## Calculated mean nearest-neighbour distance and density for crystals of two elements

The table lists the mean nearest-neighbour distance and density of 7 crystals of two elements, calculated with MS1 in VASP. The mean atomic mass comes from the chemical formula, not from the calculations.

```
crystal             mean nearest-neighbour distance (Å)  density (g/cm³)  mean atomic mass (u)
TaRh3 (Cu3Au type)                                2.724           14.226                 122.4
TaB (rock salt)                                   2.284           13.354                  95.9
TaGe (rock salt)                                  2.594           12.057                 126.8
NbRh3 (Cu3Au type)                                2.727           11.632                 100.4
Pd3Ge (I4/mcm)                                    2.530           11.175                  98.0
ReO3 (P6_322)                                     1.901            8.438                  58.6
MoP (WC type)                                     2.450            7.350                  63.5
```

Of all entries, NbRh3 reaches the largest mean nearest-neighbour distance (2.727 Å) and ReO3 the smallest (1.901 Å). In most pairs, the crystal with the larger mean nearest-neighbour distance also has the higher mean atomic mass. NbRh3 and TaGe run against this tendency: NbRh3 has the larger mean nearest-neighbour distance (2.727 Å against 2.594 Å), yet its mean atomic mass is lower, 100.4 u against 126.8 u.